**Calculated change in volume per atom and distance to the site's neighbours of point defects in crystals that contain phosphorus**

The table holds calculated change in volume per atom and distance to the site's neighbours of 14 point defects in crystals that contain phosphorus. Method: PET-OMat-S. Program: UPET.

```json
[
  {"crystal": "B5PN4", "crystal structure": "R3m", "defect": "25% C", "change in volume (%)": 3.06, "mean distance to neighbours (Å)": 1.64},
  {"crystal": "BP", "crystal structure": "zinc blende", "defect": "S-doped, cell of 54 atoms", "change in volume (%)": -0.10, "mean distance to neighbours (Å)": 2.00},
  {"crystal": "AlGa3PN3", "crystal structure": "Cm", "defect": "5.56% Zn", "change in volume (%)": -0.52, "mean distance to neighbours (Å)": 2.14},
  {"crystal": "AlPO4", "crystal structure": "I-4", "defect": "Pb-doped, −1% biaxial strain in the (001) plane, cell of 48 atoms", "change in volume (%)": 1.82, "mean distance to neighbours (Å)": 2.27},
  {"crystal": "GaInP2", "crystal structure": "R3m", "defect": "Si-doped, cell of 28 atoms", "change in volume (%)": -2.61, "mean distance to neighbours (Å)": 2.29},
  {"crystal": "GaBP2", "crystal structure": "R3m", "defect": "25% Zn, +1.6% biaxial strain in the (0001) plane", "change in volume (%)": 1.87, "mean distance to neighbours (Å)": 2.29},
  {"crystal": "LiPSe2", "crystal structure": "Cc", "defect": "As-doped, +2.4% biaxial strain in the (100) plane, cell of 32 atoms", "change in volume (%)": -0.04, "mean distance to neighbours (Å)": 2.35},
  {"crystal": "GaTlAsP", "crystal structure": "Pmm2", "defect": "12.5% Si", "change in volume (%)": -0.08, "mean distance to neighbours (Å)": 2.37},
  {"crystal": "AlIn5P6", "crystal structure": "P-4m2", "defect": "Zn-doped, cell of 48 atoms", "change in volume (%)": 0.06, "mean distance to neighbours (Å)": 2.43},
  {"crystal": "InHgPSe", "crystal structure": "R3m", "defect": "25% Ga", "change in volume (%)": -3.02, "mean distance to neighbours (Å)": 2.47},
  {"crystal": "Al2AsP", "crystal structure": "Pm", "defect": "8.33% S", "change in volume (%)": -0.12, "mean distance to neighbours (Å)": 2.48},
  {"crystal": "CdP2", "crystal structure": "I4_122", "defect": "12.5% Ag", "change in volume (%)": -1.15, "mean distance to neighbours (Å)": 2.59},
  {"crystal": "GaInAsP", "crystal structure": "P3m1", "defect": "12.5% Sn", "change in volume (%)": 1.49, "mean distance to neighbours (Å)": 2.65},
  {"crystal": "AlGaIn3P5", "crystal structure": "Imm2", "defect": "20% Se", "change in volume (%)": 5.29, "mean distance to neighbours (Å)": 2.69}
]
```

AlGaIn3P5 with 20% Se has the largest change in volume per atom in the table, 5.29 %. The smallest change in volume per atom belongs to InHgPSe with 25% Ga, with −3.02 %. No clear link between the change in volume per atom and the distance to the site's neighbours appears here.